**Calculated net spin moment per atom and formation energy of crystals that contain vanadium**

The table lists 15 crystals that contain vanadium with their net spin moment per atom and formation energy, calculated with PBE in VASP.

```json
[
  {"crystal": "Na2VFeO4 (C2/m)", "net moment per atom (μB)": 0.616, "formation energy (eV/atom)": -1.752},
  {"crystal": "VMnAlSn2 (Cmce)", "net moment per atom (μB)": 0.453, "formation energy (eV/atom)": -0.051},
  {"crystal": "V3Fe3C (Fd-3m)", "net moment per atom (μB)": 0.402, "formation energy (eV/atom)": -0.236},
  {"crystal": "VMn2Al4 (Cmmm)", "net moment per atom (μB)": 0.359, "formation energy (eV/atom)": -0.114},
  {"crystal": "V2FeRu (P4/mmm)", "net moment per atom (μB)": 0.334, "formation energy (eV/atom)": -0.206},
  {"crystal": "VWSb2 (P-3m1)", "net moment per atom (μB)": 0.220, "formation energy (eV/atom)": 0.333},
  {"crystal": "V2NiSnO8 (C2/m)", "net moment per atom (μB)": 0.167, "formation energy (eV/atom)": -1.905},
  {"crystal": "CsRbVF6 (F-43m)", "net moment per atom (μB)": 0.111, "formation energy (eV/atom)": -2.947},
  {"crystal": "TiVW2O10 (Pmm2)", "net moment per atom (μB)": 0.045, "formation energy (eV/atom)": -2.271},
  {"crystal": "V6Ni11B4C (C2/m)", "net moment per atom (μB)": 0.028, "formation energy (eV/atom)": -0.271},
  {"crystal": "VNiPt2 (P2_1/m)", "net moment per atom (μB)": 0.002, "formation energy (eV/atom)": -0.387},
  {"crystal": "NbVCo6 (R3m)", "net moment per atom (μB)": 0.000, "formation energy (eV/atom)": -0.146},
  {"crystal": "Y4V16B3C (P-6m2)", "net moment per atom (μB)": 0.000, "formation energy (eV/atom)": -0.008},
  {"crystal": "TiV4Zn3 (Ibam)", "net moment per atom (μB)": 0.000, "formation energy (eV/atom)": 0.131},
  {"crystal": "V2Cr3P3C (P6_3/mcm)", "net moment per atom (μB)": 0.000, "formation energy (eV/atom)": -0.435}
]
```

The net spin moment per atom does not follow the formation energy in any clear way here. The 3 crystals that contain iron have a mean net spin moment per atom of 0.451 μB, the others one of 0.115 μB.